This page collects calculated density, formation energy and volume per atom for 9 crystals of space group Pm-3m. The calculations used PBEsol as implemented in the unnamed plane-wave code. Mean atomic masses come directly from the formulas, not from the calculations.

| crystal | density (g/cm³) | mean atomic mass (u) | formation energy (eV/atom) | volume per atom (Å³) |
|---|---|---|---|---|
| Sc3AlC | 3.238 | 34.77 | −0.629 | 17.8 |
| Sc4O | 3.600 | 39.16 | −1.164 | 18.1 |
| Sr3GaO | 4.442 | 69.72 | −1.270 | 26.1 |
| Ga3InP4 | 5.299 | 55.99 | −0.017 | 17.5 |
| CoPd3Si8 | 5.625 | 50.24 | −0.371 | 14.8 |
| AlIn3Se4 | 6.066 | 85.92 | −0.399 | 23.5 |
| Ga4PN3 | 6.395 | 43.99 | 0.237 | 11.4 |
| Cr3CuN | 7.409 | 46.71 | −0.150 | 10.5 |
| SnPb3Se4 | 7.849 | 132.02 | −0.514 | 27.9 |

Across the table the volume per atom ranges from 10.5 Å³ for Cr3CuN to 27.9 Å³ for SnPb3Se4. The volume per atom and the formation energy tend to move in opposite directions: where the volume per atom is larger, the formation energy is usually lower. AlIn3Se4 goes against this tendency. Its volume per atom is larger than that of Sc3AlC (23.5 Å³ against 17.8 Å³), yet its formation energy is higher (−0.399 eV/atom against −0.629 eV/atom). The same happens for SnPb3Se4 compared with Sc4O. With 27.9 Å³ against 18.1 Å³, SnPb3Se4 has the larger volume per atom of the two, while its formation energy (−0.514 eV/atom) is higher than that of Sc4O (−1.164 eV/atom). The volume per atom hardly separates Sc3AlC (17.8 Å³) from Ga3InP4 (17.5 Å³). The formation energy does, at −0.629 eV/atom against −0.017 eV/atom.